Crystals of four elements: band gap and shear modulus

We ran PBEsol calculations in VASP on 14 crystals of four elements, and the table shows the resulting band gap and shear modulus.

```
crystal     structure  band gap (eV)  shear modulus (GPa)
ScAl2InN4        R-3m           1.45                  148
MnCoRhGe        F-43m           0.00                   80
Ba2SbPO6        Fm-3m           1.87                   77
ScAl2GaN4       P-42m           2.96                   77
GaBSbN         Pmn2_1           0.00                   75
Ga2CuPSe2       I-4m2           0.18                   36
AlIn5As5P        Pmm2           0.00                   29
AlGaIn2Sb4        I-4           0.16                   25
AlGaTeS2         Pmm2           2.18                   20
ZnCdHg2S4        Amm2           0.28                   19
Rb2KVO8         I-42m           1.10                   14
K4AgAuAs2        C2/m           1.03                   12
KLiHgTe2        I-4m2           0.52                    8
Na2CdSiS4       I-42m           1.81                    7
```

The highest shear modulus in the table belongs to ScAl2InN4 (148 GPa), and the lowest to Na2CdSiS4 (7 GPa). In this table the band gap and the shear modulus show no clear relation to each other. Averaged over the 3 crystals that contain nitrogen, the shear modulus is 100 GPa, compared with 30 GPa for the rest. It should be kept in mind that some of these crystals exist only on paper, and calculations like these cannot show whether they can be made.